The table below lists the net spin moments per atom of 8 crystals that contain selenium, which I calculated with HSE06+D3(BJ) in VASP 6.6.1. Before these calculations I had relaxed all crystal structures with r2SCAN+D3(BJ). The mean atomic mass needs no calculation beyond the formula itself.

```json
[
  {"crystal": "VSn3Se8 (P-3m1)", "mean atomic mass (u)": 86.57, "net moment per atom (μB)": 0.151},
  {"crystal": "VSnSe4 (P2/m)", "mean atomic mass (u)": 80.92, "net moment per atom (μB)": 0.151},
  {"crystal": "VPt2Te3Se3 (P3m1)", "mean atomic mass (u)": 117.87, "net moment per atom (μB)": 0.194},
  {"crystal": "V2WSe4S2 (P3m1)", "mean atomic mass (u)": 73.97, "net moment per atom (μB)": 0.222},
  {"crystal": "NbVSe4 (R3m)", "mean atomic mass (u)": 76.62, "net moment per atom (μB)": 0.265},
  {"crystal": "V3SnSe8 (P-3m1)", "mean atomic mass (u)": 75.28, "net moment per atom (μB)": 0.291},
  {"crystal": "VSe2 (R3m)", "mean atomic mass (u)": 69.63, "net moment per atom (μB)": 0.347},
  {"crystal": "VSe2 (CdI2 type)", "mean atomic mass (u)": 69.63, "net moment per atom (μB)": 0.364}
]
```

Sorting by net spin moment per atom roughly reverses the order by mean atomic mass, since larger net spin moments per atom tend to come with lower mean atomic masses. One pair that does not fit is VPt2Te3Se3 (net spin moment per atom 0.194 μB, mean atomic mass 117.87 u) and VSnSe4 (net spin moment per atom 0.151 μB, mean atomic mass 80.92 u). The net spin moment per atom of VPt2Te3Se3 is larger, and still its mean atomic mass is higher. Averaged over the 3 crystals that contain tin, the net spin moment per atom is 0.198 μB. For the rest it is 0.278 μB.